Here are 6 films that contain titanium. For each I give the work function and density of states near the Fermi level as I calculated them at the BLYP level with VASP 6.6.1. All structures had been relaxed with PBE first, and I used them as they were.

| crystal | crystal structure | film | work function (eV) | DOS within 0.2 eV of the Fermi level (states/eV per atom) |
|---|---|---|---|---|
| Ti2N(001) | I4_1/amd | 8.9 Å | 3.24 | 0.60 |
| TiSi2(001) | Fddd | 10.7 Å | 3.36 | 0.64 |
| Ti2SiGe(110) | P2/m | 9.1 Å | 4.16 | 0.77 |
| TiWSi2(010) | P-6m2 | 8.9 Å | 3.57 | 0.81 |
| TiS(11-20) | WC type | 4.9 Å | 3.66 | 1.06 |
| TiCu(101) | P4/nmm | 8.3 Å | 3.95 | 1.08 |

There is a loose tendency for crystals with a larger work function to have a higher density of states near the Fermi level too. Compare Ti2SiGe(110) with TiS(11-20). The work function of Ti2SiGe(110) is 4.16 eV, that of TiS(11-20) 3.66 eV, but the density of states near the Fermi level of Ti2SiGe(110), 0.77 states/eV per atom, is lower than that of TiS(11-20), 1.06 states/eV per atom. Among the 3 crystals that contain silicon, the mean density of states near the Fermi level is 0.74 states/eV per atom, compared with 0.91 states/eV per atom for the remaining ones.